This table covers 9 crystals of space group Immm. Its columns give the formation energy and mean nearest-neighbour distance, computed with PBEsol using Quantum ESPRESSO. The mean atomic mass needs no calculation of this kind. You can read it off the formula.

| crystal | mean atomic mass (u) | formation energy (eV/atom) | mean nearest-neighbour distance (Å) |
|---|---|---|---|
| ScAl2N3 | 23.49 | −1.521 | 2.04 |
| ZrRu2N3 | 55.90 | −0.349 | 2.11 |
| HfSi3O8 | 32.56 | −2.846 | 1.81 |
| Y3Sb2P | 90.20 | −1.324 | 2.91 |
| SiSn3O8 | 42.68 | −1.929 | 1.90 |
| Co2MoB4 | 36.72 | −0.463 | 1.92 |
| Ti2VCN2 | 31.12 | −1.423 | 2.08 |
| MgSn2S3 | 59.65 | −0.754 | 2.70 |
| PdPt2 | 165.53 | −0.020 | 2.75 |

Put the formation energy next to the mean nearest-neighbour distance. Where the formation energy is higher, the mean nearest-neighbour distance is mostly larger as well. ZrRu2N3 and Y3Sb2P break the pattern. The formation energy of ZrRu2N3 is higher: −0.349 eV/atom against −1.324 eV/atom. But its mean nearest-neighbour distance is smaller: 2.11 Å against 2.91 Å. In the table, PdPt2 has the highest formation energy. That value is −0.020 eV/atom. At the other end sits HfSi3O8, with −2.846 eV/atom.